# A table of minimum direct gap and ionisation energy for films that contain oxygen

Take 12 films that contain oxygen. Their minimum direct gap and ionisation energy were worked out with LDA in VASP, and that is what the table shows. The crystal structures were relaxed beforehand with PBEsol, and these calculations start from those structures.

| crystal | crystal structure | film | minimum direct gap (eV) | ionisation energy (eV) |
|---|---|---|---|---|
| AlPO4(001) | P2_1 | 13.4 Å | 4.55 | 8.149 |
| Al2O3(100) | C2/m | 11.5 Å | 4.50 | 7.265 |
| LiAlO2(001) | P4_12_12 | 14.1 Å | 3.87 | 6.650 |
| HfTiO4(110) | Pmc2_1 | 7.1 Å | 3.45 | 7.868 |
| MgTa2O6(100) | P4_2/mnm | 7.1 Å | 3.17 | 8.272 |
| Sc2O3(0001) | R-3c | 4.7 Å | 3.00 | 4.284 |
| GeO2(0001) | P3_221 | 7.6 Å | 2.75 | 8.540 |
| TeO2(101) | P4_12_12 | 12.2 Å | 2.58 | 6.375 |
| Li2SnO3(100) | Cmc2_1 | 5.0 Å | 2.42 | 6.519 |
| Ti2N2O(010) | Cmc2_1 | 12.0 Å | 1.98 | 4.931 |
| LiGaO2(001) | I4_1/amd | 6.4 Å | 1.89 | 5.953 |
| SnO2(100) | P4_2/mnm | 11.9 Å | 1.44 | 8.346 |

In this table the minimum direct gap and the ionisation energy don't show any clear relation to each other. If you run down the column, GeO2(0001) has the highest ionisation energy at 8.540 eV, and Sc2O3(0001) has the lowest at 4.284 eV.